# Formation energy, effective hole mass and minimum optical phonon frequency for a set of crystals of four elements

For 7 crystals of four elements, the formation energy, effective hole mass and minimum optical phonon frequency were calculated with PBE+D3(BJ), using GPAW 26.7.0, and are collected in the table below. The mean atomic mass in the table is fixed by the formula of each crystal, so no calculation is needed for it.

| crystal | structure | mean atomic mass (u) | formation energy (eV/atom) | hole mass (mₑ) | min. optical phonon at Γ (cm⁻¹) |
|---|---|---|---|---|---|
| LuTlPI | R3m | 134 | −1.04 | 0.45 | 48 |
| SrPbAsBr | Pmm2 | 112 | −0.82 | 0.86 | −31 |
| YPbPI2 | P-6m2 | 116 | −0.64 | 0.87 | −94 |
| ZnBeTeSe | P3m1 | 70 | −0.50 | 0.33 | 58 |
| WMoTe2Se2 | P3m1 | 115 | −0.38 | 1.03 | 30 |
| CuBiPCl | P3m1 | 85 | −0.20 | 0.54 | 34 |
| CuSbPCl | P3m1 | 63 | −0.19 | 0.64 | 44 |

There is a general trend in the table. When the effective hole mass is larger, the minimum optical phonon frequency is in most cases lower. Not every pair follows the tendency. WMoTe2Se2 has the larger effective hole mass (1.03 mₑ, compared with 0.86 mₑ for SrPbAsBr), yet its minimum optical phonon frequency is higher (30 cm⁻¹, compared with −31 cm⁻¹).

The phonon frequencies in the table follow one convention: a negative number stands for an imaginary frequency, and an imaginary frequency means that the structure is unstable in this form.